## Crystals that contain barium: volume per atom and Fermi velocity

The table below lists the volume per atom and Fermi velocity of 8 crystals that contain barium, all calculated with r2SCAN+D3(BJ) in VASP.

```
crystal  structure  volume per atom (Å³)  mean Fermi velocity (×10⁵ m/s)
Ba2C          R-3m                35.775                           1.599
Ba2N          R-3m                34.656                           3.090
Ba2P          R-3m                49.733                           3.800
BaAs2       P6/mmm                28.349                           3.870
BaSb2       P6/mmm                36.039                           4.758
BaSi2       P6/mmm                24.774                           5.890
BaAu2       P6/mmm                27.850                           7.501
BaC2        P6/mmm                12.904                           8.114
```

The volume per atom runs from 12.904 Å³ for BaC2 up to 49.733 Å³ for Ba2P. There is a rough inverse trend. A higher Fermi velocity usually comes with a smaller volume per atom. Ba2P and Ba2C go against this. Ba2P has the higher Fermi velocity of the two (3.800 ×10⁵ m/s against 1.599 ×10⁵ m/s), yet its volume per atom is larger: 49.733 Å³ against 35.775 Å³.